### Calculated lattice parameter b and volume per atom for crystals of space group Imma that contain tin

We calculated the lattice parameter b and volume per atom of 10 crystals of space group Imma that contain tin with PBE, using Quantum ESPRESSO 7.5. The table shows the results.

| crystal | b (Å) | volume per atom (Å³) |
|---|---|---|
| Ge2SnN4 | 6.116 | 11.391 |
| Mg2SnO4 | 6.290 | 11.957 |
| Hf2SnN4 | 6.477 | 13.593 |
| Zr2SnN4 | 6.517 | 13.775 |
| SrSnO3 | 8.156 | 13.779 |
| Cd2SnO4 | 6.549 | 14.541 |
| SnPbO2 | 5.615 | 20.787 |
| TiSnS4 | 7.440 | 22.479 |
| YZnSn | 6.055 | 22.619 |
| HfSnS4 | 7.440 | 24.174 |

Comparing the volume per atom with the lattice parameter b across the table reveals no clear pattern.